For 13 films with (010) faces that contain selenium, the table gives the mean nearest-neighbour distance and minimum direct gap as calculated with PBEsol in VASP.

```
crystal           crystal structure                    film  mean nearest-neighbour distance (Å)  minimum direct gap (eV)
Ag2Se(010)                     Cmcm                   3.9 Å                                2.486                      2.0
Pb3Se2C3O7(010)                   –  8 Å, Se at the surface                                1.599                      1.8
Zn2SeS(010)                  Pmc2_1                  13.4 Å                                2.339                      1.7
CsInSe3(010)                 P2_1/c                  11.8 Å                                2.708                      1.6
ZnCd2SeS2(010)                 Imm2                   6.1 Å                                2.392                      1.6
Sb4Te3Se3(010)                 C2/m                   4.2 Å                                2.642                      1.4
Cd2SeS(010)                  Pmc2_1                  14.6 Å                                2.543                      1.0
Bi3SbTe3Se3(010)                 Cm                   8.5 Å                                2.736                      0.9
BiSbSe3(010)                     Cc                  11.2 Å                                2.679                      0.9
Sb4Te5Se(010)                    Cm                   8.5 Å                                2.754                      0.8
SnPb2TeSe2(010)                Imm2                   9.3 Å                                2.944                      0.5
Pb2TeSe(010)                      –  8 Å, Se at the surface                                3.006                      0.5
Bi3SbTe4Se2(010)                 Cm                   6.4 Å                                2.766                      0.4
```

On the whole, a larger minimum direct gap goes with a smaller mean nearest-neighbour distance. The tendency does not hold for CsInSe3(010) and Cd2SeS(010). Although CsInSe3(010) has a larger minimum direct gap (1.6 eV, compared with 1.0 eV), its mean nearest-neighbour distance is larger: 2.708 Å against 2.543 Å. Ag2Se(010) and Zn2SeS(010) form a second exception: Ag2Se(010) has the larger minimum direct gap (2.0 eV against 1.7 eV), yet its mean nearest-neighbour distance is larger (2.486 Å against 2.339 Å). Among the crystals, 6 contain tellurium. Their minimum direct gaps average 0.8 eV, those of the others 1.5 eV. Of the crystals in the table, Ag2Se(010) has the largest minimum direct gap, 2.0 eV, and Bi3SbTe4Se2(010) the smallest minimum direct gap, 0.4 eV.